The table lists the effective hole mass and formation energy of 10 crystals that contain hafnium, calculated with PBEsol in the unnamed code.

```
crystal       structure  hole mass (mₑ)  formation energy (eV/atom)
HfSiC2               Cm            1.42                      -0.069
Hf4PdPt3Ge4       P-43m            0.36                      -0.927
Cs4ZrHfIBr11         Cm            1.02                      -1.802
HfTi2Pb3O9       P4/mmm            0.42                      -2.408
HfGeO4         I4_1/amd            2.38                      -2.638
Hf3N2O3            Cmcm            0.90                      -2.758
HfTi3O8              Cm            1.36                      -3.212
SrSc2HfO6           R32            0.81                      -3.293
SrSc2HfO6          Imm2            1.16                      -3.405
Zr4HfO10           R-3m            0.71                      -3.480
```

- No clear link between the effective hole mass and the formation energy can be seen here.
- HfSiC2 has the highest formation energy in the table (-0.069 eV/atom) and Zr4HfO10 the lowest (-3.480 eV/atom).
- Averaged over the 7 crystals that contain oxygen, the formation energy is -3.028 eV/atom, against -0.933 eV/atom for the rest.